Point defects in crystals that contain silver: distance to the site's neighbours, substitution energy and change in volume per atom

The table below lists the distance to the site's neighbours, substitution energy and change in volume per atom of 6 point defects in crystals that contain silver, which we calculate with PBEsol in the unnamed code.

| crystal | crystal structure | defect | mean distance to neighbours (Å) | substitution energy (eV) | change in volume (%) |
|---|---|---|---|---|---|
| MgInAg2F7 | Imma | Al-doped, cell of 44 atoms | 1.823 | −4.30 | −2.72 |
| In2Ag2Se3S | C2 | O-doped, cell of 32 atoms | 2.217 | −0.52 | −2.85 |
| CuAgHgSnS4 | I-4 | In-doped, cell of 32 atoms | 2.473 | −0.10 | −0.17 |
| CsAgF3 | I4/mcm | Rb-doped, cell of 30 atoms | 3.084 | 0.09 | −1.00 |
| BaMgAgGe2 | I-4m2 | In-doped, cell of 45 atoms | 2.800 | 0.43 | 1.03 |
| GaCd2AgTe4 | I-42m | Ge-doped, cell of 32 atoms | 2.733 | 1.19 | 0.85 |

Ge-doped GaCd2AgTe4 has the highest substitution energy in the table, 1.19 eV, and Al-doped MgInAg2F7 has the lowest, −4.30 eV. The table shows a general tendency for the substitution energy to increase along with the change in volume per atom, although not in every case. Compared with O-doped In2Ag2Se3S, Al-doped MgInAg2F7 has a larger change in volume per atom, −2.72 % against −2.85 %, but a substitution energy that is lower, −4.30 eV against −0.52 eV.

The energies given are for neutral defects whose atoms are exchanged with the pure elements.